The table lists layer spacing, energy above the bulk and mean nearest-neighbour distance for 8 sheets that contain tellurium. All values were calculated with r2SCAN+D3(BJ) in the unnamed plane-wave code.

```
crystal       form  layer spacing (Å)  energy above the bulk (J/m²)  mean nearest-neighbour distance (Å)
W2TeS3    3 layers              6.582                           0.6                                 2.45
SiTe2     2 layers              6.843                           0.3                                 2.52
Al2GaTe3  2 layers              7.677                           0.2                                 2.57
WTeSe     4 layers              6.813                           0.5                                 2.60
As2Te2S   3 layers              9.700                           0.4                                 2.75
Zr2TiTe6  2 layers              6.729                           0.4                                 2.83
Ta5Te2    2 layers             12.450                           0.7                                 2.87
ThTe3     2 layers             10.430                           0.3                                 2.97
```

The layer spacing ranges from 6.582 Å for W2TeS3 to 12.450 Å for Ta5Te2. Compare mean nearest-neighbour distance and layer spacing. In most cases, the crystal with the larger mean nearest-neighbour distance also has the larger layer spacing. Compare Zr2TiTe6 with Al2GaTe3. Zr2TiTe6 has the larger mean nearest-neighbour distance: 2.83 Å against 2.57 Å. Its layer spacing is smaller, though: 6.729 Å against 7.677 Å.